The following table lists 6 crystals that contain tellurium together with their density, elastic constant C13, elastic constant C12 and elastic constant C11, values that were obtained from GFN1-xTB calculations carried out in tblite.

```
crystal              density (g/cm³)  C13 (GPa)  C12 (GPa)  C11 (GPa)
Be4Te3Se (P-4m2)                5.07      58.59       24.1        176
Be4CdTe5 (I-4m2)                5.52      54.57       27.4        144
W2Mo2TeS7 (P3m1)                7.25      16.37       29.9        190
InBi3Te3 (R3m)                  8.79      54.90       42.9         72
BeTe (wurtzite)                 5.30      35.14       53.5        173
ZnPb3Te3Se (P4/mmm)             8.53      17.14      103.7        133
```

- Looking across the table, the density is mostly lower where the elastic constant C11 is higher, even if this does not hold for every pair of crystals.
- An exception can be seen in W2Mo2TeS7 compared with BeTe, since W2Mo2TeS7 has a higher elastic constant C11 (190 GPa as opposed to 173 GPa) but a higher density (7.25 g/cm³ as opposed to 5.30 g/cm³).
- Of all the crystals listed, InBi3Te3 shows the highest density (8.79 g/cm³), while the lowest density belongs to Be4Te3Se (5.07 g/cm³).
- The 3 crystals that contain beryllium have a mean density of 5.30 g/cm³, while the remaining ones have a mean of 8.19 g/cm³.